Maximum zone-centre phonon frequency without LO shift, mean nearest-neighbour distance, transverse speed of sound and elastic constant C44 in crystals that contain platinum

For 13 crystals that contain platinum, the maximum zone-centre phonon frequency without LO shift, mean nearest-neighbour distance, transverse speed of sound and elastic constant C44 were calculated with SevenNet-0 using SevenNet 0.13.0, and the results are collected in the following table.

```
crystal                max. phonon at Γ, no LO shift (cm⁻¹)  mean nearest-neighbour distance (Å)  transverse speed of sound (km/s)  C44 (GPa)
Fe5Ni2Pt3 (P4/mmm)                                   292.65                                2.586                              2.20         76
CoPtSi (half-Heusler)                                360.71                                2.396                              1.97         47
Al2CuPtRu2 (P4mm)                                    358.27                                2.552                              1.90         63
CoCuPtRu (P4mm)                                      274.59                                2.553                              1.97         67
La2PdPtBi2 (R3m)                                     110.99                                2.995                              1.55         27
Al2CoPt (P4/mmm)                                     347.13                                2.538                              1.91         61
Mn2Fe2Co3Pt7 (P4mm)                                  259.31                                2.643                              1.82         77
KInPt (half-Heusler)                                 157.35                                3.007                              1.66         14
AlCuPt (P3m1)                                        409.68                                2.528                              1.65         28
Ni2PtSi6 (P-3m1)                                     362.33                                2.340                              1.49         16
Co2Cu4PdPt (P4mm)                                    236.42                                2.528                              2.02         59
MgCdPt4 (P-6)                                        242.47                                2.831                              1.39         25
PdPtSi (half-Heusler)                                289.60                                2.485                              1.87         43
```

In this set, Fe5Ni2Pt3 stands at the top in transverse speed of sound, with 2.20 km/s, and MgCdPt4 at the bottom, with 1.39 km/s. The elastic constant C44 and the transverse speed of sound tend to rise together: most crystals with a higher elastic constant C44 also have a higher transverse speed of sound. A case that does not fit is that of Mn2Fe2Co3Pt7 and Co2Cu4PdPt. The elastic constant C44 is 77 GPa for Mn2Fe2Co3Pt7 and 59 GPa for Co2Cu4PdPt, and the transverse speed of sound is 1.82 km/s and 2.02 km/s, so the crystal with the higher elastic constant C44 here has the lower transverse speed of sound. Averaged over the 5 crystals that contain cobalt, the transverse speed of sound is 1.94 km/s. For the remaining crystals the mean is 1.71 km/s. Calculations of this kind do not show whether all of these crystals can be made, and some of them exist only on paper.